The table below lists the density, mean nearest-neighbour distance and band gap of 13 crystals of space group C2/c that contain antimony, which I calculated with PBEsol in VASP.

| crystal | density (g/cm³) | mean nearest-neighbour distance (Å) | band gap (eV) |
|---|---|---|---|
| KSbS2 | 3.258 | 2.63 | 1.333 |
| K2Sb4S7 | 3.807 | 2.57 | 1.111 |
| LiSbS2 | 4.066 | 2.63 | 0.000 |
| KSbO2 | 4.313 | 2.15 | 1.820 |
| SbS2 | 4.442 | 2.52 | 0.280 |
| RbSbO2 | 4.794 | 2.19 | 2.118 |
| NaSbO2 | 4.857 | 2.07 | 1.231 |
| CsSbO2 | 5.082 | 2.23 | 2.361 |
| Sb2Te3 | 6.649 | 2.90 | 0.000 |
| SbO2 | 6.671 | 2.01 | 2.203 |
| PdSb2 | 7.883 | 2.59 | 0.000 |
| BiSbO4 | 8.368 | 2.02 | 2.700 |
| AuSn2Sb2 | 8.974 | 2.84 | 0.000 |

I find a steady increase in band gap when one element moves down its group: NaSbO2 1.231 eV, KSbO2 1.820 eV, RbSbO2 2.118 eV, CsSbO2 2.361 eV. Sorting by band gap roughly reverses the order by mean nearest-neighbour distance, since larger band gaps tend to come with smaller mean nearest-neighbour distances. KSbS2 and SbS2 go against this. KSbS2 has the larger band gap of the two, 1.333 eV compared with 0.280 eV, but its mean nearest-neighbour distance, 2.63 Å, is larger than the 2.52 Å of SbS2. CsSbO2 and NaSbO2 also go against the trend: CsSbO2 has the larger band gap (2.361 eV against 1.231 eV), yet its mean nearest-neighbour distance is larger, 2.23 Å against 2.07 Å for NaSbO2.